Screening of sheets that contain oxygen by electron affinity, ionisation energy and minimum direct gap

Here are 10 sheets that contain oxygen with their electron affinity, ionisation energy and minimum direct gap. Every value was computed with HSE06, and the runs were done in VASP. Structural relaxation was done in a separate step with PBE+D3(BJ), ahead of these calculations.

| crystal | form | electron affinity (eV) | ionisation energy (eV) | minimum direct gap (eV) |
|---|---|---|---|---|
| CuAuO4F2 | 2 layers | 6.0 | 8.078 | 2.047 |
| Ge2CO2 | 4 layers | 5.6 | 8.405 | 2.837 |
| Hg6Si2O7 | single layer | 3.2 | 6.425 | 3.271 |
| V2O5 | 2 layers | 6.4 | 9.826 | 3.672 |
| SbBrO | single layer | 4.8 | 7.385 | 3.687 |
| TaVO5 | single layer | 6.3 | 9.714 | 3.738 |
| MgZnH4O4 | 3 layers | 1.1 | 5.144 | 4.082 |
| InClO | 2 layers | 4.7 | 8.715 | 4.248 |
| Hg2SiO4 | 2 layers | 3.6 | 7.822 | 4.531 |
| NaBH4O4 | 2 layers | 1.0 | 7.208 | 6.210 |

V2O5 stands out with the largest electron affinity in the table (6.4 eV), and NaBH4O4 has the smallest electron affinity (1.0 eV). The electron affinity and the ionisation energy follow each other fairly well. A larger electron affinity usually means a higher ionisation energy. An exception to this trend shows up with CuAuO4F2 and InClO. Although CuAuO4F2 has the larger electron affinity of the two (6.0 eV against 4.7 eV), its ionisation energy is lower, at 8.078 eV against 8.715 eV.